I calculated the formation energy and elastic constant C12 of 12 crystals that contain barium with MACE-MPA-0 in MACE 0.3.16, and the table below lists the results.

| crystal | structure | formation energy (eV/atom) | C12 (GPa) |
|---|---|---|---|
| Ba3C | P6_3/mcm | 0.3560 | 6.80 |
| BaLiPdH3 | P6_3/mmc | -0.4687 | 39.56 |
| Ba3GeO | Pm-3m | -1.3004 | 22.39 |
| BaYAu2O5 | P4/mmm | -1.6144 | 106.29 |
| Ba2O3 | I4_1md | -2.1876 | 22.82 |
| BaICl | half-Heusler | -2.2478 | 17.80 |
| Ba2TiPbO6 | P4mm | -2.5257 | 78.02 |
| Ba4SrO5 | I4/m | -2.6321 | 41.21 |
| BaCaO2 | P-6m2 | -2.6690 | 70.81 |
| Ba2CeSnO6 | P4/mmm | -2.8195 | 85.35 |
| BaTiO3 | cubic perovskite | -3.2195 | 115.89 |
| Ba3Zr2TiO9 | P-3m1 | -3.3252 | 95.06 |

- There is a tendency for the formation energy to be lower in crystals whose elastic constant C12 is higher, but it does not hold for every pair.
- An exception I find is BaYAu2O5, whose elastic constant C12 (106.29 GPa) is higher than that of Ba4SrO5 (41.21 GPa) while its formation energy (-1.6144 eV/atom) is higher than that of Ba4SrO5 (-2.6321 eV/atom).
- In this set the formation energy is lowest for Ba3Zr2TiO9 (-3.3252 eV/atom) and highest for Ba3C (0.3560 eV/atom).